The table lists distance to the site's neighbours and gap between filled and empty levels for 11 tungsten-doped crystals. All values were calculated with rev-vdW-DF2 in VASP.

```
crystal,crystal structure,defect,mean distance to neighbours (Å),gap between filled and empty levels (eV)
ReNCl4,I4,"W-doped, cell of 24 atoms",1.77,0.0
MoO3,P2_1/m,"W-doped, cell of 32 atoms",1.85,1.7
Mo4Se5S3,P3m1,"W-doped, cell of 36 atoms",2.48,0.3
Mo2SeS3,Imm2,"W-doped, cell of 24 atoms",2.49,0.8
Mo4Se7S,P3m1,"W-doped, cell of 36 atoms",2.54,0.7
MoSe2,P6_3/mmc,"W-doped, cell of 24 atoms",2.54,0.8
SnSe2,CdI2 type,"W-doped, cell of 27 atoms",2.55,0.0
MoTeSe,P-6m2,"W-doped, cell of 24 atoms",2.56,0.6
ZrSe2,CdI2 type,"W-doped, cell of 27 atoms",2.59,0.0
Mo4Te7Se,P3m1,"W-doped, cell of 36 atoms",2.73,0.5
MoTe2,P6_3/mmc,"W-doped, +2% biaxial strain in the (0001) plane, cell of 24 atoms",2.75,0.6
```

W-doped MoSe2 and W-doped SnSe2 have nearly the same distance to the site's neighbours, 2.54 Å and 2.55 Å. Their gap between filled and empty levels differs clearly, 0.8 eV against 0.0 eV. No clear link between distance to the site's neighbours and gap between filled and empty levels appears here.